The table below gives the effective hole mass and mean nearest-neighbour distance of 6 crystals of space group Amm2, which I calculated with PBEsol in VASP.

| crystal | hole mass (mₑ) | mean nearest-neighbour distance (Å) |
|---|---|---|
| HfTiAl4O10 | 1.036 | 1.8676 |
| Li6SbAs | 0.451 | 2.5748 |
| Al2GaInSbAs3 | 0.113 | 2.4968 |
| Ta2NbTl3B2O12 | 1.078 | 1.8498 |
| CdPb3Te3Se | 0.092 | 2.9150 |
| VPb2BiO6 | 0.868 | 1.9894 |

I see a general tendency for the mean nearest-neighbour distance to decrease as the effective hole mass increases. Li6SbAs and Al2GaInSbAs3 go against this: Li6SbAs has the larger effective hole mass of the two (0.451 mₑ against 0.113 mₑ), yet its mean nearest-neighbour distance is larger (2.5748 Å against 2.4968 Å). Of all entries, CdPb3Te3Se shows the largest mean nearest-neighbour distance (2.9150 Å) and Ta2NbTl3B2O12 the smallest (1.8498 Å).